The table collects calculated mean nearest-neighbour distance and density for 16 crystals of space group Immm. The method was SevenNet-0, and the program SevenNet. The mean atomic mass follows from the formula of each crystal and is not among the calculated results.

```
crystal     mean nearest-neighbour distance (Å)  density (g/cm³)  mean atomic mass (u)
Sc2AlN3                                  2.1298             4.16                    26
Sc3NiC4                                  1.8722             4.48                    30
Si3PbO8                                  1.8222             6.01                    35
Sc3RuC4                                  1.8871             5.06                    35
Co2MoB4                                  1.9478             7.36                    37
Ti2NbC3                                  2.1755             5.86                    37
NbVSn2O8                                 2.0234             5.82                    42
VSn3O8                                   2.0159             6.17                    45
Hf2GeSnO8                                1.9923             7.85                    56
ZrHf3O8                                  2.0982             8.11                    63
CsFeS2                                   2.5263             3.56                    63
ZrHf2Nb2N5                               2.2092            10.03                    70
TiTa2C3                                  2.2108            11.32                    74
Sn3SeS2                                  2.9202             5.32                    83
Pd2Mo                                    2.7314            11.23                   103
Pt2Mo                                    2.7368            17.37                   162
```

No crystal in the table exceeds Sn3SeS2 in mean nearest-neighbour distance, which reaches 2.9202 Å there, and none falls below Si3PbO8, at 1.8222 Å. By and large, mean nearest-neighbour distance and mean atomic mass rise together in this table, with a larger mean nearest-neighbour distance usually meaning a higher mean atomic mass. The tendency has exceptions. One is Sc2AlN3, which has a larger mean nearest-neighbour distance than Co2MoB4 (2.1298 Å against 1.9478 Å) but a mean atomic mass of 26 u, lower than the 37 u of Co2MoB4. Ti2NbC3 and Hf2GeSnO8 also run against the tendency. Although the mean nearest-neighbour distance of Ti2NbC3 is larger (2.1755 Å, compared with 1.9923 Å for Hf2GeSnO8), its mean atomic mass is lower, at 37 u as opposed to 56 u. A similar mean nearest-neighbour distance does not mean a similar mean atomic mass. For Pd2Mo the values are 2.7314 Å and 103 u, for Pt2Mo they are 2.7368 Å and 162 u.